# Elastic constant C11 and bulk modulus computed for a set of crystals of three elements

This table gives computed elastic constant C11 and bulk modulus for 11 crystals of three elements. The calculations used PET-OMat-S as implemented in UPET.

| crystal | C11 (GPa) | bulk modulus (GPa) |
|---|---|---|
| FeHgSb2 (P-3m1) | 82.9 | 44 |
| BaPtBi (P2_13) | 60.2 | 47 |
| TaAl10Cu (R-3) | 130.9 | 92 |
| CoAuSn2 (R3) | 121.7 | 96 |
| SiSn2O4 (spinel) | 168.1 | 121 |
| Tl2MoO6 (P-31m) | 236.1 | 145 |
| Fe2Co2Ni3 (I4mm) | 298.6 | 157 |
| Al6CoIr3 (P3m1) | 245.8 | 158 |
| FeMoGe (P-62m) | 251.4 | 163 |
| MgGeN2 (R-3m) | 427.2 | 189 |
| Ni3IrSi2 (P-3m1) | 355.3 | 228 |

Among these crystals, the elastic constant C11 is highest for MgGeN2 (427.2 GPa). It is lowest for BaPtBi (60.2 GPa). In most cases, the crystals with a higher elastic constant C11 also have a higher bulk modulus. FeHgSb2 and BaPtBi run against this trend. FeHgSb2 has the higher elastic constant C11 (82.9 GPa against 60.2 GPa). Yet its bulk modulus is lower (44 GPa against 47 GPa).